Results for crystals of three elements: volume per atom and Young's modulus

The volume per atom and Young's modulus in the following table are calculated values. They were obtained with r2SCAN in VASP 6.6.1 for 16 crystals of three elements. The mean atomic mass follows from the formula of each crystal, so it is not a calculated result.

| crystal | structure | mean atomic mass (u) | volume per atom (Å³) | Young's modulus (GPa) |
|---|---|---|---|---|
| Ga4Co3Ir | Im-3m | 81 | 12.354 | 155.13 |
| CaCd2P2 | P-3m1 | 65 | 22.465 | 93.18 |
| BaSrCl4 | P4/mmm | 61 | 30.736 | 36.74 |
| GaCuO2 | R-3m | 41 | 10.975 | 172.41 |
| Ca3AsBr3 | Pm-3m | 62 | 29.771 | 62.54 |
| MgCdO2 | P3m1 | 42 | 14.064 | 84.55 |
| K2PdAs2 | Cmcm | 67 | 28.275 | 31.76 |
| LaNbO3 | cubic perovskite | 56 | 13.284 | 101.74 |
| Ga2PN | P-4m2 | 46 | 15.481 | 184.94 |
| MgAs2O6 | P-42_1m | 30 | 9.738 | 237.44 |
| Pb4TeSe3 | Cmmm | 149 | 30.809 | 71.33 |
| YB2C2 | P4/mbm | 27 | 10.214 | 314.68 |
| K4SeS | P4/mmm | 45 | 35.797 | 23.69 |
| Cd2TeS | I-42d | 96 | 29.964 | 42.32 |
| Si5Ge2Sn | Amm2 | 51 | 22.390 | 138.64 |
| SrPb3S4 | Pm-3m | 105 | 26.864 | 79.63 |

Crystals with a larger volume per atom tend to have a lower Young's modulus. One exception is Pb4TeSe3, whose volume per atom of 30.809 Å³ is larger than the 28.275 Å³ of K2PdAs2, whilst its Young's modulus, 71.33 GPa, is higher than 31.76 GPa. The highest Young's modulus in the table belongs to YB2C2 and the lowest Young's modulus to K4SeS.